**Electron affinity and band gap computed for films with (110) faces**

For 7 films with (110) faces, the electron affinity and band gap were calculated at the PBEsol+D3(BJ) level using PySCF. The results are collected in the following table. All structures had been relaxed with PBE before these calculations were made.

```
crystal,crystal structure,film,electron affinity (eV),band gap (eV)
KBH4(110),F-43m,9.4 Å,1.15,5.3
CdTe(110),–,"9 Å, Te at the surface",3.46,1.4
InP(110),zinc blende,8.4 Å,4.07,1.2
Cd2TeSe(110),–,"9 Å, Se at the surface",4.47,1.0
InAgSe2(110),I-42d,8.8 Å,4.68,1.0
Cd2TeS(110),–,"9 Å, S at the surface",4.66,0.9
AlSb(110),zinc blende,17.6 Å,4.23,0.6
```

The electron affinity and the band gap tend to run in opposite directions: where the electron affinity is larger, the band gap is usually smaller. The trend does not hold for every pair. InAgSe2(110) has the larger electron affinity (4.68 eV against 4.23 eV), yet its band gap is larger than that of AlSb(110) (1.0 eV against 0.6 eV). Reading down the band gap column, the largest value is that of KBH4(110), 5.3 eV, and the smallest value is that of AlSb(110), 0.6 eV.